The table gives density, maximum atomic spin moment and lattice parameter a for 8 crystals of space group P4/nmm that contain cobalt, calculated with r2SCAN in VASP.

| crystal | density (g/cm³) | max. spin moment of an atom (μB) | a (Å) |
|---|---|---|---|
| Co2As | 8.69 | 1.54 | 3.571 |
| CdCoO2 | 7.36 | 2.67 | 3.210 |
| AlInFe2Co4 | 8.32 | 3.00 | 4.077 |
| ZnAlFe2Co4 | 8.05 | 2.87 | 4.010 |
| AlGaFe2Co4 | 8.13 | 2.91 | 4.002 |
| CoPdGe | 9.72 | 1.05 | 3.593 |
| AlFe2Co4Si | 7.50 | 3.00 | 3.975 |
| AlFe2Co4Ge | 8.11 | 3.02 | 4.012 |

The smallest lattice parameter a is that of CdCoO2, 3.210 Å. The largest is that of AlInFe2Co4, 4.077 Å. As a rule, though with exceptions, a crystal with a larger lattice parameter a here also has a larger maximum atomic spin moment. One exception: ZnAlFe2Co4 has a larger lattice parameter a than AlFe2Co4Si, 4.010 Å against 3.975 Å, but a smaller maximum atomic spin moment, 2.87 μB against 3.00 μB. CoPdGe and CdCoO2 give one more counter-example. With the larger lattice parameter a of the two, 3.593 Å against 3.210 Å, CoPdGe still has the smaller maximum atomic spin moment: 1.05 μB against 2.67 μB.